## Results for crystals with the rock-salt structure: mean nearest-neighbour distance and maximum zone-centre phonon frequency without LO shift

The table lists the mean nearest-neighbour distance and maximum zone-centre phonon frequency without LO shift of 17 crystals with the rock-salt structure, calculated with PBEsol in SIESTA.

| crystal | mean nearest-neighbour distance (Å) | max. phonon at Γ, no LO shift (cm⁻¹) |
|---|---|---|
| AlN | 2.026 | 477.8 |
| VC | 2.066 | 575.3 |
| TiN | 2.109 | 536.0 |
| NaF | 2.324 | 250.6 |
| ZrC | 2.337 | 442.9 |
| ScP | 2.626 | 322.0 |
| AlAs | 2.638 | 200.6 |
| GaAs | 2.672 | 130.7 |
| InAs | 2.844 | 124.6 |
| GaSb | 2.868 | 125.7 |
| GeSn | 2.879 | 136.2 |
| ScSb | 2.909 | 219.5 |
| InSe | 2.933 | 97.8 |
| LaAs | 3.060 | 134.0 |
| YBi | 3.120 | 149.2 |
| SnTe | 3.156 | 34.7 |
| LaTe | 3.203 | 156.4 |

In most pairs, the crystal with the larger mean nearest-neighbour distance has the lower maximum zone-centre phonon frequency without LO shift. Compare LaTe with InAs: the mean nearest-neighbour distance is 3.203 Å against 2.844 Å, while the maximum zone-centre phonon frequency without LO shift is 156.4 cm⁻¹ against 124.6 cm⁻¹, so LaTe has the higher maximum zone-centre phonon frequency without LO shift despite the larger mean nearest-neighbour distance. The mean nearest-neighbour distance ranges from 2.026 Å for AlN to 3.203 Å for LaTe. In the series AlAs 2.638 Å, GaAs 2.672 Å, InAs 2.844 Å, one element moves down a group, and the mean nearest-neighbour distance rises at each step.